The volume per atom and band gap below are computed values. We got them with PBE in the unnamed plane-wave code, for 21 crystals of space group P6_3mc. Don't count the mean atomic mass as a result. It comes from the formula alone. Keep in mind that PBE tends to overestimate volumes a little. The densities are then a little too low.

```
crystal   volume per atom (Å³)  mean atomic mass (u)  band gap (eV)
ZnBe2Te3                 24.90                 77.70            1.7
Cd3TeSe2                 31.86                103.80            0.1
Cd3Te2Se                 34.04                111.90            0.3
Te                       48.08                127.60            0.0
Ga3As2P                  22.72                 65.00            0.5
PbSe                     31.25                143.09            0.7
Rh                       16.54                102.91            0.0
B2Se                     14.66                 33.53            0.0
AlB2P3                   14.53                 23.59            0.2
BeSeO4                   17.72                 25.33            3.5
ZrAl2N3                  12.34                 31.20            0.0
CaPtSe2                  22.43                 98.28            0.0
Si7N                     17.24                 26.33            0.0
ZnBe2Se3                 19.37                 53.39            2.4
MgZn2Te3                 31.15                 89.64            1.2
GaIn2As3                 27.65                 87.35            0.0
Hf2AlN3                  13.61                 71.00            0.0
Si2GeC3                  11.06                 27.47            2.3
W2Se                     18.49                148.88            0.0
Al2BP3                   17.81                 26.28            0.9
Al2GaSb3                 30.09                 81.49            0.3
```

Which crystal has the largest volume per atom? That's Te, at 48.08 Å³. The smallest belongs to Si2GeC3, at 11.06 Å³. Now compare the mean atomic mass with the volume per atom. A higher mean atomic mass mostly comes with a larger volume per atom. But look at Rh and Ga3As2P. Rh has the higher mean atomic mass, 102.91 u against 65.00 u. Yet its volume per atom is smaller: 16.54 Å³ against 22.72 Å³. Here's a pair worth a look. Mean atomic mass: 103.80 u for Cd3TeSe2, 102.91 u for Rh. Close. Volume per atom: 31.86 Å³ and 16.54 Å³. Not close.